## Crystals that contain niobium: calculated formation energy and mean nearest-neighbour distance

Listed below are 14 crystals that contain niobium together with their formation energy and mean nearest-neighbour distance, as calculated with PBEsol in Quantum ESPRESSO. The mean atomic mass column needs no calculation, since it is fixed by the formula of each crystal.

| crystal | formation energy (eV/atom) | mean atomic mass (u) | mean nearest-neighbour distance (Å) |
|---|---|---|---|
| NbCo2Ru (P4/mmm) | -0.16 | 78 | 2.6031 |
| Nb3Ni (Pm-3n) | -0.07 | 84 | 2.5878 |
| ZrTiNb4Si12 (P2) | -0.66 | 47 | 2.5631 |
| TiNbSi3Ge (C2) | -0.60 | 50 | 2.5563 |
| Ti2NbVSe8 (Pmmm) | -0.80 | 73 | 2.4675 |
| TaNb3S8 (P2/m) | -0.98 | 60 | 2.4189 |
| Ta3Nb3CN5 (Cm) | -1.22 | 75 | 2.1849 |
| Nb2WCN2 (P-6m2) | -0.77 | 68 | 2.1816 |
| KNaNb2O6 (P4/mmm) | -2.58 | 34 | 2.1456 |
| TaNbVC3 (I4mm) | -0.57 | 60 | 2.1266 |
| Ti2NbN3 (Immm) | -1.72 | 38 | 2.1059 |
| TaNbSi2C4 (P3m1) | 0.03 | 47 | 1.9579 |
| NbCrO4 (I4_1md) | -2.43 | 35 | 1.9270 |
| NbInSi2O8 (I-4m2) | -2.52 | 33 | 1.7077 |

The mean nearest-neighbour distance is largest for NbCo2Ru (2.6031 Å) and smallest for NbInSi2O8 (1.7077 Å). The mean nearest-neighbour distance and the mean atomic mass broadly go together: where the mean nearest-neighbour distance is larger, the mean atomic mass is usually higher as well.

The tendency breaks down for ZrTiNb4Si12 and Nb2WCN2: ZrTiNb4Si12 has the larger mean nearest-neighbour distance of the two (2.5631 Å against 2.1816 Å), yet its mean atomic mass (47 u) is lower than that of Nb2WCN2 (68 u). Although TaNbVC3 and Ti2NbN3 share nearly the same mean nearest-neighbour distance (2.1266 Å versus 2.1059 Å), they differ clearly in mean atomic mass, at 60 u and 38 u.